## Volume per atom and density for a set of elemental crystals

For this exercise I calculated the volume per atom and density of 13 elemental crystals with PBE0, running VASP, and collected the results in the table below.

```
crystal       volume per atom (Å³)  density (g/cm³)
W (bcc)                       15.7             19.5
Ta (bcc)                      18.3             16.4
Au (Pm-3m)                    20.5             15.9
Pd (bcc)                      14.9             11.9
Sb (bcc)                      25.1              8.1
In (bcc)                      26.2              7.3
Sn (bcc)                      28.2              7.0
Zr (bcc)                      22.5              6.7
Ti (fcc)                      17.1              4.6
B (Pm-3m)                      6.6              2.7
Al (bcc)                      16.7              2.7
Si (diamond)                  20.4              2.3
B (P4/mmm)                     8.6              2.1
```

Sorting the table by density does not bring the volume per atom values into any recognizable order. Mean atomic mass in u, divided by volume per atom in Å³, and multiplied by 1.6605: that is the density in g/cm³. No crystal in the table has a volume per atom above that of Sn (28.2 Å³) or below that of B (Pm-3m) (6.6 Å³).